Listed below are the defect formation energy and outward shift of the neighbours of 15 point defects in crystals that contain niobium. The numbers come from calculations with PET-OMat-S as the method and UPET as the code.

```json
[
  {"crystal": "Nb3Rh", "crystal structure": "Pm-3n", "defect": "Rh vacancy, cell of 31 atoms", "defect formation energy (eV)": 4.100, "mean outward shift of neighbours (Å)": 0.01},
  {"crystal": "HfNbCN", "crystal structure": "R3m", "defect": "Nb vacancy, cell of 27 atoms", "defect formation energy (eV)": 3.068, "mean outward shift of neighbours (Å)": 0.06},
  {"crystal": "Nb3Pb", "crystal structure": "Pm-3n", "defect": "Pb vacancy, cell of 31 atoms", "defect formation energy (eV)": 2.877, "mean outward shift of neighbours (Å)": -0.14},
  {"crystal": "TiNbSi4", "crystal structure": "Amm2", "defect": "Ti vacancy, cell of 29 atoms", "defect formation energy (eV)": 2.716, "mean outward shift of neighbours (Å)": -0.09},
  {"crystal": "Nb2FePtSn2", "crystal structure": "I-42d", "defect": "Nb vacancy, cell of 23 atoms", "defect formation energy (eV)": 2.286, "mean outward shift of neighbours (Å)": -0.02},
  {"crystal": "HfTaNb4N6", "crystal structure": "Amm2", "defect": "Nb vacancy (site 1 of 4), cell of 23 atoms", "defect formation energy (eV)": 2.267, "mean outward shift of neighbours (Å)": 0.08},
  {"crystal": "Nb12Al3In", "crystal structure": "Pmmm", "defect": "Nb vacancy (site 4 of 5), cell of 31 atoms", "defect formation energy (eV)": 2.013, "mean outward shift of neighbours (Å)": -0.02},
  {"crystal": "Ti3NbSi4", "crystal structure": "Pmmm", "defect": "Si vacancy (site 1 of 2), cell of 31 atoms", "defect formation energy (eV)": 1.965, "mean outward shift of neighbours (Å)": -0.02},
  {"crystal": "HfTiNbN3", "crystal structure": "Imm2", "defect": "Nb-on-Ti antisite, cell of 30 atoms", "defect formation energy (eV)": 1.529, "mean outward shift of neighbours (Å)": 0.06},
  {"crystal": "TaNbPdS6", "crystal structure": "–", "defect": "S vacancy (site 5 of 6), sheet, cell of 26 atoms", "defect formation energy (eV)": 1.344, "mean outward shift of neighbours (Å)": 0.18},
  {"crystal": "NbAl6W", "crystal structure": "Cmmm", "defect": "Al vacancy (site 3 of 3), cell of 31 atoms", "defect formation energy (eV)": 1.249, "mean outward shift of neighbours (Å)": -0.03},
  {"crystal": "TiTa2Nb2C5", "crystal structure": "Cm", "defect": "C vacancy (site 4 of 5), cell of 29 atoms", "defect formation energy (eV)": 0.179, "mean outward shift of neighbours (Å)": 0.07},
  {"crystal": "Ti2TaNbRu4", "crystal structure": "P4/mmm", "defect": "Nb-on-Ru antisite, cell of 32 atoms", "defect formation energy (eV)": -0.060, "mean outward shift of neighbours (Å)": 0.00},
  {"crystal": "Ta6NbCu2Ru5", "crystal structure": "Pm", "defect": "Ru-on-Cu antisite (13-fold site), cell of 28 atoms", "defect formation energy (eV)": -0.950, "mean outward shift of neighbours (Å)": 0.01},
  {"crystal": "NbMoB4", "crystal structure": "Pmmm", "defect": "Nb-on-Mo antisite, cell of 24 atoms", "defect formation energy (eV)": -1.104, "mean outward shift of neighbours (Å)": 0.01}
]
```

In the outward shift of the neighbours column, the top value is found for the S vacancy in TaNbPdS6 and the bottom value for the Pb vacancy in Nb3Pb, 0.18 Å and -0.14 Å respectively. In these data the outward shift of the neighbours does not follow the defect formation energy in any evident way. The defect energies are given for neutral defects, with atoms exchanged with the pure elements.